The table below lists the mean nearest-neighbour distance, energy above the bulk and density of states near the Fermi level of 13 sheets that contain chlorine. All values were calculated with PBE+D3(BJ) in VASP.

```
crystal             form  mean nearest-neighbour distance (Å)  energy above the bulk (J/m²)  DOS within 0.2 eV of the Fermi level (states/eV per atom)
NbWN2Cl2    single layer                                 2.18                         0.571                                                      0.293
Sc4CCl4O    single layer                                 2.39                         0.307                                                      0.310
VBrClO      single layer                                 2.13                         0.267                                                      0.343
Ca2FeClO3   single layer                                 2.18                         0.481                                                      0.375
VSbN2Cl2        2 layers                                 2.24                         0.299                                                      0.397
Sc5Cl8          2 layers                                 2.53                         0.323                                                      0.427
Ni3P3TeCl3      2 layers                                 2.25                         0.540                                                      0.611
TiCl3       single layer                                 2.41                         0.236                                                      0.685
Ti2Br3Cl3       2 layers                                 2.45                         0.256                                                      0.730
VClO        single layer                                 2.08                         0.262                                                      0.750
VCl3            2 layers                                 2.37                         0.243                                                      0.958
YInCl2      single layer                                 2.75                         0.256                                                      0.959
YCl             3 layers                                 2.76                         0.240                                                      1.596
```

On the whole, the density of states near the Fermi level decreased as the energy above the bulk increased, so that crystals with a higher energy above the bulk mostly had a lower density of states near the Fermi level. An exception to this tendency was Ni3P3TeCl3: its energy above the bulk was higher than that of VBrClO (0.540 J/m² against 0.267 J/m²), yet its density of states near the Fermi level was higher (0.611 states/eV per atom against 0.343 states/eV per atom).